## Crystals of space group I4/m, calculated mean nearest-neighbour distance and formation energy

GPAW 26.7.0 calculations with PBEsol gave the mean nearest-neighbour distance and formation energy of the 9 crystals of space group I4/m tabulated below.

| crystal | mean nearest-neighbour distance (Å) | formation energy (eV/atom) |
|---|---|---|
| Al4Cu | 2.73 | −0.03 |
| Ba2CuMoSe6 | 2.64 | −0.88 |
| Ta4N5 | 2.10 | −1.25 |
| SnO2 | 2.06 | −1.68 |
| Sr2CuTeO6 | 2.07 | −1.89 |
| PbTiO3 | 1.92 | −2.35 |
| TiSnO3 | 1.90 | −2.37 |
| Ca2ScVO6 | 2.00 | −3.00 |
| SrTiO3 | 1.94 | −3.07 |

Where the mean nearest-neighbour distance is larger, the formation energy is mostly higher as well. Ca2ScVO6 and PbTiO3 run against the tendency. Ca2ScVO6 has the larger mean nearest-neighbour distance, 2.00 Å against 1.92 Å, yet the lower formation energy, −3.00 eV/atom against −2.35 eV/atom. Of these crystals, Al4Cu has the highest formation energy, at −0.03 eV/atom, and SrTiO3 the lowest formation energy, at −3.07 eV/atom.